Crystals that contain rubidium and their minimum direct gaps

Calculations with r2SCAN, carried out in the unnamed code, yielded the minimum direct gaps of the 11 crystals that contain rubidium shown in the table. The geometries were taken from an earlier relaxation with PBEsol. The column of mean atomic mass is taken from the formulae and does not depend on the calculations.

```
crystal,structure,minimum direct gap (eV),mean atomic mass (u)
RbKBi2F8,P2/m,5.22,58
Rb4TaGaF12,P-3m1,4.80,46
Cs2RbInF6,Fm-3m,6.61,58
Rb4VGaF12,P-3m1,1.42,38
RbTlPb2I6,P4/mmm,1.69,147
Cs5RbCl6,P-3m1,5.64,80
RbKAs2F12,P-1,6.24,31
RbCuH2O2,C2,2.82,31
Cs3Rb3IBr2Cl3,Cmm2,5.12,87
Rb4NbGaF12,P-3m1,3.84,41
CsRbBi2F8,P2/m,5.17,66
```

The minimum direct gap ranges from 1.42 eV for Rb4VGaF12 to 6.61 eV for Cs2RbInF6. In the present data, the minimum direct gap and the mean atomic mass are not related in any evident way. For the 4 crystals that contain caesium, the mean minimum direct gap amounts to 5.63 eV. For all others it is 3.72 eV. The minimum direct gap increases at every step of the series Rb4VGaF12 1.42 eV, Rb4NbGaF12 3.84 eV, Rb4TaGaF12 4.80 eV, in which a single element moves down its group.